### A table of distance to the site's neighbours, change in volume per atom and density of states near the Fermi level for point defects in crystals that contain germanium

We calculated the distance to the site's neighbours, change in volume per atom and density of states near the Fermi level of 8 point defects in crystals that contain germanium with PBEsol. The calculations used SIESTA. The table gives the results.

```
crystal,crystal structure,defect,mean distance to neighbours (Å),change in volume (%),DOS within 0.4 eV of the Fermi level (states/eV per atom)
Cu3Ge,P-6m2,16.7% Fe,2.61,0.36,0.5
LaRhGe3,I4mm,16.7% Sb,2.55,5.09,0.3
Si3Ge,C2,12.5% Sb,2.63,1.27,0.2
Si2Ge3Sn2C,Pmm2,25% Ga,2.13,-3.52,0.2
Ge3C2,Cm,12.5% B,1.84,1.04,0.2
Ge5Sn7,Pmm2,20% As,2.63,1.17,0.2
Ge7C,P3m1,3.57% Ga,2.40,-0.33,0.1
ZnGeH6,R-3,"Cu-doped, cell of 32 atoms",1.63,-10.39,0.1
```

LaRhGe3 with 16.7% Sb has the largest change in volume per atom, 5.09 %. Cu-doped ZnGeH6 has the smallest change in volume per atom, -10.39 %. In most cases, a larger distance to the site's neighbours goes with a larger change in volume per atom. An exception is Ge5Sn7 with 20% As. Its distance to the site's neighbours of 2.63 Å is larger than the 2.55 Å of LaRhGe3 with 16.7% Sb. Its change in volume per atom of 1.17 % is smaller than the 5.09 % of LaRhGe3 with 16.7% Sb.